The table below lists 8 crystals of three elements with their volume per atom and formation energy, all calculated with PET-MAD-S 1.6 in UPET.

```
crystal           volume per atom (Å³)  formation energy (eV/atom)
Rb2LiAu3 (P-3m1)                 32.14                       -0.33
Rb2ClF (Pma2)                    31.39                       -2.47
In2GeTe4 (I-4m2)                 30.78                       -0.19
Zn3SnTe4 (Pm-3m)                 25.68                       -0.23
InB3Sb4 (Pm)                     21.63                        0.41
LuWAs3 (R-3c)                    20.92                       -0.30
Zn3Ag3Au2 (P4mm)                 16.19                       -0.11
Al3Ga5C6 (Pm)                    12.01                        0.17
```

The largest volume per atom in the table belongs to Rb2LiAu3 (32.14 Å³), and the smallest to Al3Ga5C6 (12.01 Å³). Crystals with a larger volume per atom tend to have a lower formation energy, though not in every case.

One exception is In2GeTe4 compared with LuWAs3: In2GeTe4 has the larger volume per atom of the two (30.78 Å³ against 20.92 Å³), yet its formation energy is higher (-0.19 eV/atom against -0.30 eV/atom). Likewise, InB3Sb4 has a larger volume per atom than Zn3Ag3Au2 (21.63 Å³ vs. 16.19 Å³) but a formation energy that is higher (0.41 eV/atom vs. -0.11 eV/atom). Rb2ClF and In2GeTe4 have nearly the same volume per atom (31.39 Å³ and 30.78 Å³), but clearly different formation energies: -2.47 eV/atom for Rb2ClF and -0.19 eV/atom for In2GeTe4.